Point defects in crystals that contain potassium: maximum shift of a host atom and maximum gap near the Fermi level

Calculated with PBEsol in the unnamed plane-wave code, the maximum shift of a host atom and maximum gap near the Fermi level of 16 point defects in crystals that contain potassium are collected in the table below.

<table>
<tr><th>crystal</th><th>crystal structure</th><th>defect</th><th>max. shift of a host atom (Å)</th><th>max. gap near the Fermi level (eV)</th></tr>
<tr><td>KBe2BO3F2</td><td>R32</td><td>Li interstitial, cell of 37 atoms</td><td>0.70</td><td>5.94</td></tr>
<tr><td>K2TiF6</td><td>P-3m1</td><td>K vacancy, cell of 26 atoms</td><td>0.20</td><td>4.99</td></tr>
<tr><td>K4BrCl3</td><td>R-3m</td><td>Cl vacancy (site 2 of 2), +1% biaxial strain in the (0001) plane, cell of 31 atoms</td><td>0.04</td><td>3.60</td></tr>
<tr><td>K3TaO8</td><td>I-42m</td><td>O vacancy (5-fold site), cell of 23 atoms</td><td>0.61</td><td>3.24</td></tr>
<tr><td>KLi4NbO5</td><td>P-1</td><td>O vacancy (site 3 of 5), cell of 43 atoms</td><td>0.13</td><td>2.79</td></tr>
<tr><td>K3NbO8</td><td>I-42m</td><td>O vacancy (3-fold site), cell of 23 atoms</td><td>0.76</td><td>2.74</td></tr>
<tr><td>K2CO3</td><td>C2/c</td><td>C vacancy, cell of 35 atoms</td><td>0.80</td><td>2.49</td></tr>
<tr><td>KZn2BBr2O3</td><td>R32</td><td>Cu interstitial, cell of 37 atoms</td><td>1.79</td><td>2.05</td></tr>
<tr><td>K2PtCl4</td><td>P4/mmm</td><td>K vacancy, cell of 27 atoms</td><td>0.15</td><td>1.90</td></tr>
<tr><td>K3Ta2NbO9</td><td>P4/mmm</td><td>O vacancy (site 1 of 4), cell of 29 atoms</td><td>0.10</td><td>1.70</td></tr>
<tr><td>K2PdC2</td><td>P-3m1</td><td>Pd vacancy, cell of 29 atoms</td><td>0.10</td><td>1.46</td></tr>
<tr><td>KLaZnH6</td><td>P3m1</td><td>La vacancy, cell of 53 atoms</td><td>0.32</td><td>1.39</td></tr>
<tr><td>KAuS</td><td>Cmcm</td><td>Au interstitial, cell of 25 atoms</td><td>0.59</td><td>1.32</td></tr>
<tr><td>CsKTl2O2</td><td>P-1</td><td>Cs interstitial, cell of 37 atoms</td><td>2.88</td><td>1.26</td></tr>
<tr><td>KBiS2</td><td>R-3m</td><td>S vacancy, cell of 27 atoms</td><td>0.17</td><td>1.02</td></tr>
<tr><td>K2ZrSb2S6</td><td>P-3</td><td>Sb interstitial, cell of 34 atoms</td><td>0.22</td><td>0.41</td></tr>
</table>

At 2.88 Å, the maximum shift of a host atom of the Cs interstitial in CsKTl2O2 is the largest in the set. That of the Cl vacancy in K4BrCl3, 0.04 Å, is the smallest. Across this set, the maximum gap near the Fermi level does not follow the maximum shift of a host atom in any clear way. Averaged over the 8 crystals that contain oxygen, the maximum shift of a host atom comes to 0.97 Å. For the others the mean is 0.22 Å.